**Crystals that contain sodium: band gap and volume per atom from calculation**

Using VASP 6.6.1, the band gap and volume per atom of the 8 crystals that contain sodium collected in this table were computed with r2SCAN.

| crystal | structure | band gap (eV) | volume per atom (Å³) |
|---|---|---|---|
| NaV2O4 | spinel | 0.000 | 11.1 |
| K3NaTeSeO8 | P3m1 | 3.591 | 16.6 |
| NaLi4ReO6 | C2 | 2.565 | 9.3 |
| NaCu4Se2S2 | P3m1 | 0.000 | 18.0 |
| KNaNiF6 | F-43m | 2.313 | 13.1 |
| Na2SnBiAsS6 | P3 | 1.160 | 23.9 |
| Na3In2CoO6 | C2/m | 2.115 | 11.4 |
| KNaPdF4 | Fmm2 | 0.000 | 15.9 |

Of all entries, NaLi4ReO6 has the smallest volume per atom at 9.3 Å³, whereas Na2SnBiAsS6 reaches 23.9 Å³, the largest volume per atom listed. Within this set, the band gap does not follow the volume per atom in any obvious way.